**A table of cohesive energies for crystals of three elements**

Using VASP 6.6.1 with RPA@HF, the cohesive energies were calculated for 15 crystals of three elements, and the table below gives the values. All calculations start from structures relaxed earlier with r2SCAN. As for the mean atomic mass, it follows from the formula rather than from the calculations.

| crystal | cohesive energy (eV/atom) | mean atomic mass (u) |
|---|---|---|
| HgZnTe2 (P-4m2) | 1.7 | 130.29 |
| ZnBeTe2 (R3m) | 2.7 | 82.40 |
| In2AsP (P-4m2) | 2.8 | 83.88 |
| ZnBeSe2 (R3m) | 3.2 | 58.08 |
| MgAs2O6 (C2/m) | 3.8 | 30.02 |
| CuBS2 (I-42d) | 4.0 | 34.62 |
| BaCaO4 (Cmmm) | 4.0 | 40.23 |
| MgZnO2 (P-4m2) | 4.1 | 30.42 |
| AlSbO3 (R3m) | 4.7 | 39.35 |
| B4AsP3 (Cm) | 4.7 | 26.39 |
| Al6AsN5 (P31m) | 5.0 | 25.57 |
| Ba2SiO4 (I4/mmm) | 5.3 | 52.39 |
| LiAlO2 (I-42d) | 5.4 | 16.48 |
| Sr2SiO4 (I4/mmm) | 5.5 | 38.19 |
| Ca2SiO4 (I4/mmm) | 5.6 | 24.61 |

Of all the entries, Ca2SiO4 reaches the highest cohesive energy and HgZnTe2 the lowest cohesive energy, at 5.6 eV/atom and 1.7 eV/atom respectively. A tendency can be seen for the mean atomic mass to be lower in crystals whose cohesive energy is higher. Ba2SiO4 and MgAs2O6 run against this tendency: the cohesive energy of Ba2SiO4 is higher (5.3 eV/atom against 3.8 eV/atom), yet its mean atomic mass is higher (52.39 u against 30.02 u). In the comparison of Sr2SiO4 with B4AsP3, the tendency is broken once more. Here Sr2SiO4 has the higher cohesive energy of the two, at 5.5 eV/atom against 4.7 eV/atom, whereas its mean atomic mass of 38.19 u is higher than the 26.39 u of B4AsP3.